## On the net spin moment per atom and volume per atom of crystals of space group R-3m

This table holds calculated net spin moment per atom and volume per atom for 11 crystals of space group R-3m, obtained with PBE+U in VASP.

| crystal | net moment per atom (μB) | volume per atom (Å³) |
|---|---|---|
| VAl2Co3O8 | 0.714 | 10.2 |
| Cr3Ag2BiO8 | 0.558 | 12.9 |
| Na5CoF8 | 0.286 | 14.8 |
| Cs2TiMn3F12 | 0.278 | 18.3 |
| Cr3Co3O8 | 0.214 | 10.5 |
| Cs4CaFe3F12 | 0.200 | 18.3 |
| Rb2ZrCo3F12 | 0.167 | 17.5 |
| MnWPb2O6 | 0.000 | 14.0 |
| Cr3Cu2SbO8 | 0.000 | 11.5 |
| Ba2Co2NiO6 | 0.000 | 14.9 |
| Zn2Co3BiO8 | 0.000 | 11.7 |

The values showed no evident connection between volume per atom and net spin moment per atom. Na5CoF8 (14.8 Å³) and Ba2Co2NiO6 (14.9 Å³) were close in volume per atom but far apart in net spin moment per atom, at 0.286 μB and 0.000 μB.

These results did not establish that all the crystals can be made, and some of them exist only on paper.